Calculated band gap and effective electron mass (method PBEsol+D3, code GPAW) are tabulated for 10 crystals that contain cadmium. All calculations start from structures previously relaxed with r2SCAN. No calculation is involved in the mean atomic mass. It is fixed by the formula.

\begin{tabular}{lrrrr}
\hline
crystal & structure & band gap (eV) & mean atomic mass (u) & electron mass (mₑ) \\
\hline
Al2CdS4 & I-4 & 2.676 & 42 & 0.258 \\
Al2CdTe4 & I-4 & 1.623 & 97 & 0.167 \\
Zn5Cd3S8 & P3m1 & 1.120 & 58 & 0.156 \\
MgZnCdTeSe2 & Cmc2\_1 & 1.010 & 81 & 0.109 \\
Zn2CdHgS4 & P3m1 & 0.578 & 72 & 0.101 \\
ZnCdSeS & P3m1 & 0.672 & 72 & 0.096 \\
BeCd4Te3Se2 & Cm & 0.543 & 100 & 0.075 \\
Cd3Se2S & Cmc2\_1 & 0.581 & 88 & 0.069 \\
Al2GaCd3As3Se3 & Cm & 0.727 & 77 & 0.062 \\
Cd6TeSe4S & Cm & 0.316 & 96 & 0.054 \\
\hline
\end{tabular}

A larger band gap mostly goes with a larger effective electron mass. Al2GaCd3As3Se3 and Zn2CdHgS4 do not follow this: Al2GaCd3As3Se3 has the larger band gap (0.727 eV against 0.578 eV), but its effective electron mass is smaller (0.062 mₑ against 0.101 mₑ). Al2CdS4 has the largest effective electron mass in the table (0.258 mₑ), and Cd6TeSe4S has the smallest effective electron mass (0.054 mₑ). The mean effective electron mass is 0.077 mₑ for the 6 crystals that contain selenium and 0.171 mₑ for all others.